**Calculated minimum direct gap and lattice parameter a for crystals of space group P3_221**

Using VASP 6.6.1 with PBE+D4, we computed the minimum direct gap and lattice parameter a of 6 crystals of space group P3_221. The table summarizes the results. The mean atomic mass is not a calculated result but follows from the formula.

```
crystal  minimum direct gap (eV)  mean atomic mass (u)  a (Å)
Se                           0.5                    79   4.05
HgTe                         0.6                   164   4.52
HgSe                         0.7                   140   4.28
HgS                          1.3                   116   4.17
S                            2.2                    32   4.30
SiO2                         6.1                    20   4.92
```

On the whole, entries whose mean atomic mass is higher show a smaller minimum direct gap. Despite a mean atomic mass of 140 u, higher than the 79 u of Se, HgSe has a minimum direct gap of 0.7 eV, which is larger than the 0.5 eV of Se. The largest minimum direct gap in the table belongs to SiO2 (6.1 eV), the smallest to Se (0.5 eV).